## Electron affinity and band gap of selected films that contain phosphorus

Using VASP 6.6.1 at the PBE level, the electron affinity and band gap were obtained for 12 films that contain phosphorus. They are listed below.

```
crystal         crystal structure                    film  electron affinity (eV)  band gap (eV)
ZnSiP2(11-20)                P3m1                   9.5 Å                     4.8            0.2
Al3GaAs3P(010)                 Cm                   6.0 Å                     5.0            0.4
AlGaPN(11-20)                P3m1                   8.9 Å                     4.6            0.6
AlInP2(11-20)                 R3m                   6.1 Å                     4.8            0.7
Mg2PBr(11-20)                 R3m                  12.7 Å                     4.1            1.0
Al5SbAsP3(100)                  –  8 Å, Sb at the surface                     4.2            1.2
AlGa4P5(100)                  I-4                  13.1 Å                     3.4            1.2
Al3SbAsP(010)                Imm2                   4.1 Å                     3.6            1.4
AgPS3(110)                   C2/m                  17.0 Å                     4.3            1.4
Mg2PCl(11-20)                P3m1                   9.9 Å                     3.5            1.5
MgSiP2(010)                Pna2_1                   8.1 Å                     4.0            1.6
Ga3AsP2(11-20)               P3m1                   3.9 Å                     3.7            1.8
```

The band gap tends to fall as the electron affinity rises. Compare MgSiP2(010) with AlGa4P5(100): the electron affinity is 4.0 eV and 3.4 eV respectively, so MgSiP2(010) has the larger electron affinity, yet its band gap is larger (1.6 eV against 1.2 eV).